**Overview of the mean nearest-neighbour distance, Young's modulus and density of crystals of two elements**

The table below lists the mean nearest-neighbour distance, Young's modulus and density of 9 crystals of two elements, which I calculated with PET-OMAD-S in UPET 0.3.1.

| crystal | structure | mean nearest-neighbour distance (Å) | Young's modulus (GPa) | density (g/cm³) |
|---|---|---|---|---|
| NbN | WC type | 2.2172 | 463.4 | 8.32 |
| BeRh | CsCl type | 2.3829 | 269.8 | 8.92 |
| RuSb2 | Pnnm | 2.6171 | 178.9 | 9.08 |
| YGa2 | P6/mmm | 2.6454 | 130.1 | 6.26 |
| ScPd3 | Cu3Au type | 2.7905 | 163.3 | 9.84 |
| AuSn2 | fluorite | 2.8917 | 9.7 | 9.69 |
| HgTe | NiAs type | 3.0257 | 15.2 | 9.90 |
| LuMg | CsCl type | 3.1726 | 60.6 | 6.73 |
| K3Sb | Fm-3m | 3.6294 | 17.4 | 2.70 |

NbN has the highest Young's modulus in the table, at 463.4 GPa, while the lowest Young's modulus, 9.7 GPa, belongs to AuSn2. The mean nearest-neighbour distance and the Young's modulus mostly move in opposite directions in this table: a larger mean nearest-neighbour distance usually goes with a lower Young's modulus. For LuMg and AuSn2, the trend is reversed: LuMg has the larger mean nearest-neighbour distance of the two (3.1726 Å and 2.8917 Å), but the Young's modulus of LuMg (60.6 GPa) is higher than that of AuSn2 (9.7 GPa).